For 7 crystals that contain palladium, the table gives the volume per atom, product of resistivity and mean free path and electron–phonon coupling constant that the unnamed code yields at the PBEsol level.

\begin{tabular}{lrrrr}
\hline
crystal & structure & volume per atom (Å³) & resistivity × mean free path (×10⁻¹⁶ Ω m²) & electron–phonon coupling λ \\
\hline
Cu3Pd & Cu3Au type & 12.20 & 7.99 & 0.114 \\
CuPd3 & I4/mmm & 13.84 & 7.40 & 0.346 \\
Pd3Mo & I4/mmm & 14.51 & 9.72 & 0.294 \\
MgPd3 & Cu3Au type & 14.90 & 7.60 & 0.284 \\
HfPdRuSi2 & I-4m2 & 15.11 & 12.68 & 0.440 \\
Au3Pd & Pmm2 & 16.38 & 10.00 & 0.126 \\
CaPd2 & cubic Laves & 18.34 & 13.19 & 0.243 \\
\hline
\end{tabular}

Crystals with a larger volume per atom mostly have a larger product of resistivity and mean free path as well. An exception is CuPd3, whose volume per atom of 13.84 Å³ is larger than that of Cu3Pd (12.20 Å³), while its product of resistivity and mean free path, 7.40 ×10⁻¹⁶ Ω m², is smaller than that of Cu3Pd, 7.99 ×10⁻¹⁶ Ω m². The volume per atom barely separates MgPd3 (14.90 Å³) from HfPdRuSi2 (15.11 Å³), yet their product of resistivity and mean free path differs clearly, at 7.60 ×10⁻¹⁶ Ω m² and 12.68 ×10⁻¹⁶ Ω m².